Crystals that contain titanium: computed volume per atom, density and formation energy

Below you will find volume per atom, density and formation energy of 15 crystals that contain titanium. The numbers come from PBEsol calculations run in VASP 6.6.1. The average atomic mass needs no calculation of this kind, since the formula fixes it.

```
crystal,structure,volume per atom (Å³),density (g/cm³),mean atomic mass (u),formation energy (eV/atom)
La4Ti3O12,R-3,12.06,6.458,47,-3.48
La2ScTiO6,R-3,12.56,6.168,47,-3.46
Hf2TiO6,I4/mmm,10.10,9.149,56,-3.36
TiSO,Cmmm,13.96,3.802,32,-2.11
Ti5NbN6,P-3m1,9.50,6.061,35,-1.83
TiNbN2,P321,10.75,6.516,42,-1.48
Zr3TiS8,P-43m,19.53,4.096,48,-1.33
Hf2TiNbSe8,Cmm2,23.83,6.559,94,-0.98
Ti2Ni2SiGe,R3m,14.28,6.083,52,-0.78
Ti7NiSi8,Pm,14.20,4.520,39,-0.72
Ti6AlInC2,Pmma,14.50,5.187,45,-0.64
HfTiNi6,P-6m2,11.85,10.137,72,-0.51
TiNbNi4,F-43m,12.29,8.456,63,-0.28
TiCo4Ge,P-6m2,11.27,8.748,59,-0.19
TiW4,C2/m,15.61,16.667,157,-0.08
```

In most cases a higher mean atomic mass goes along with a higher density. The trend breaks for Zr3TiS8 and TiNbN2. With 48 u against 42 u, the mean atomic mass of Zr3TiS8 is higher, while its density of 4.096 g/cm³ is lower than the 6.516 g/cm³ of TiNbN2. Even with heavier atoms, Zr3TiS8 comes out less dense than TiNbN2. That is down to volume per atom: 19.53 Å³ for Zr3TiS8 versus 10.75 Å³ for TiNbN2. Likewise, Hf2TiNbSe8 has a higher mean atomic mass than Hf2TiO6 (94 u against 56 u), but a density that is lower (6.559 g/cm³ against 9.149 g/cm³). Why is Hf2TiNbSe8 less dense than Hf2TiO6 despite its heavier atoms? Each atom occupies more space, 23.83 Å³ compared with 10.10 Å³, and that outweighs the extra mass. Of all the crystals listed, TiW4 has the highest density (16.667 g/cm³) and TiSO the lowest (3.802 g/cm³).